Below are formation energy, mean nearest-neighbour distance and density of states near the Fermi level for 6 crystals that contain tellurium, as obtained from calculations with LDA in VASP.

| crystal | structure | formation energy (eV/atom) | mean nearest-neighbour distance (Å) | DOS within 0.2 eV of the Fermi level (states/eV per atom) |
|---|---|---|---|---|
| Zr6VTe2 | P-62m | -0.50 | 2.796 | 0.828 |
| Zr6NiTe2 | P-62m | -0.66 | 2.774 | 0.608 |
| Hg3TeS2 | I4/mmm | -0.09 | 2.657 | 0.411 |
| TiSnTe2S2 | Pm | -0.66 | 2.540 | 0.343 |
| Zn2SnTeSe2 | I4/mmm | -0.22 | 2.587 | 0.264 |
| Zn3TeC | Pmmm | 0.38 | 2.163 | 0.221 |

Of all entries, Zr6VTe2 shows the highest density of states near the Fermi level (0.828 states/eV per atom) and Zn3TeC the lowest (0.221 states/eV per atom). The data show a tendency for density of states near the Fermi level to increase with mean nearest-neighbour distance: entries with a larger mean nearest-neighbour distance mostly have a higher density of states near the Fermi level. Compared with TiSnTe2S2, Zn2SnTeSe2 has a larger mean nearest-neighbour distance (2.587 Å against 2.540 Å) but a lower density of states near the Fermi level (0.264 states/eV per atom against 0.343 states/eV per atom), contrary to the tendency.